**On the formation energy and net spin moment per atom of crystals that contain rhodium**

We consider here 11 crystals that contain rhodium, whose formation energy and net spin moment per atom were computed with PBEsol in VASP and are listed in the table that follows. The mean atomic mass requires no calculation, being determined by the composition.

```
crystal       structure  formation energy (eV/atom)  net moment per atom (μB)  mean atomic mass (u)
Co4Rh            I4/mmm                       0.067                       1.4                    68
Co2Rh              Immm                       0.088                       1.3                    74
MnRh2Si         Heusler                      -0.579                       1.2                    72
Co2NiRh            P3m1                       0.062                       1.1                    70
CoRh3              Cmmm                       0.274                       0.6                    92
NiAgRh6           P-6m2                       0.218                       0.5                    98
Rh3Ru5            Im-3m                       0.576                       0.3                   102
MnRhSb6            C2/m                      -0.196                       0.2                   111
Li4TaRh3O8         R-3m                      -1.557                       0.1                    40
BaSrRhO4           I4mm                      -2.042                       0.1                    56
Al8Co3Cu3Rh2       Pmm2                      -0.592                       0.0                    49
```

The formation energy ranges from -2.042 eV/atom for BaSrRhO4 to 0.576 eV/atom for Rh3Ru5. A higher formation energy tends to accompany a higher mean atomic mass in this table. Compare Co2Rh with MnRhSb6. With 0.088 eV/atom against -0.196 eV/atom, Co2Rh has a higher formation energy, yet its mean atomic mass of 74 u is lower than the 111 u of MnRhSb6. Likewise, Co4Rh has a higher formation energy than MnRh2Si (0.067 eV/atom and -0.579 eV/atom respectively), but the mean atomic mass of Co4Rh, at 68 u, is lower than that of MnRh2Si, at 72 u.